PBE calculations in SIESTA supply the mean nearest-neighbour distance, electron affinity and band gap for the 7 films with (110) faces that contain oxygen of this table.

```
crystal        crystal structure                    film  mean nearest-neighbour distance (Å)  electron affinity (eV)  band gap (eV)
In2Si2O7(110)               C2/m                   5.2 Å                                 1.75                     5.5          1.721
TiO2(110)                      –  13 Å, O at the surface                                 1.86                     5.2          2.083
HfSiO4(110)                F-43m                  11.7 Å                                 1.69                     4.3          0.992
SiO2(110)                      –  12 Å, O at the surface                                 1.74                     4.2          3.816
Na2HgO2(110)              I4/mmm                   7.4 Å                                 2.15                     2.7          1.806
ZrO2(110)               I4_1/amd                   5.6 Å                                 1.98                     2.7          3.823
BaWO4(110)              I4_1/amd                   8.5 Å                                 1.95                     2.4          4.217
```

A larger electron affinity mostly goes with a smaller band gap. SiO2(110) runs against this: its electron affinity is larger than that of Na2HgO2(110) (4.2 eV against 2.7 eV), yet its band gap is larger (3.816 eV against 1.806 eV). Of the crystals listed, BaWO4(110) has the largest band gap, at 4.217 eV, and HfSiO4(110) the smallest, at 0.992 eV.